# Computed density and mean nearest-neighbour distance of crystals that contain tantalum

The table below lists the density and mean nearest-neighbour distance of 13 crystals that contain tantalum, calculated with r2SCAN+SOC in the unnamed code. Mean atomic masses are listed for reference. They follow from the formulas rather than from the calculations.

\begin{tabular}{lrrr}
\hline
crystal & density (g/cm³) & mean atomic mass (u) & mean nearest-neighbour distance (Å) \\
\hline
ScTaS2 (P-6m2) & 6.030 & 72.5 & 2.5012 \\
TaSiGe (I4mm) & 10.192 & 93.9 & 2.7179 \\
Ti2TaPd3Ge3 (Amm2) & 9.629 & 90.4 & 2.5503 \\
TaBe2 (cubic Laves) & 9.608 & 66.3 & 2.4317 \\
TaMoCN (R3m) & 11.623 & 75.7 & 2.1339 \\
TaNbN2 (P-6) & 11.004 & 75.5 & 2.0898 \\
TaP (P6\_3/mmc) & 11.059 & 106.0 & 2.5271 \\
Ta2V2CN (P3m1) & 11.139 & 81.6 & 2.0768 \\
Ta2HgMo (Heusler) & 15.432 & 164.6 & 2.8443 \\
Ta2O5 (C2/c) & 8.767 & 63.1 & 1.8900 \\
Ta2C (CdI2 type) & 15.014 & 124.6 & 2.1881 \\
ZrTa (Cmmm) & 11.253 & 136.1 & 2.9401 \\
Ta3AgPtW3 (Pmmm) & 17.476 & 174.7 & 2.7715 \\
\hline
\end{tabular}

The mean nearest-neighbour distance ranges from 1.8900 Å for Ta2O5 to 2.9401 Å for ZrTa. As a rule, though with exceptions, a crystal whose mean nearest-neighbour distance is larger also has a higher mean atomic mass. Not every pair follows it, however. For TaBe2 the mean nearest-neighbour distance is 2.4317 Å and for Ta2V2CN it is 2.0768 Å, so TaBe2 has the larger mean nearest-neighbour distance, but its mean atomic mass of 66.3 u is lower than the 81.6 u found for Ta2V2CN.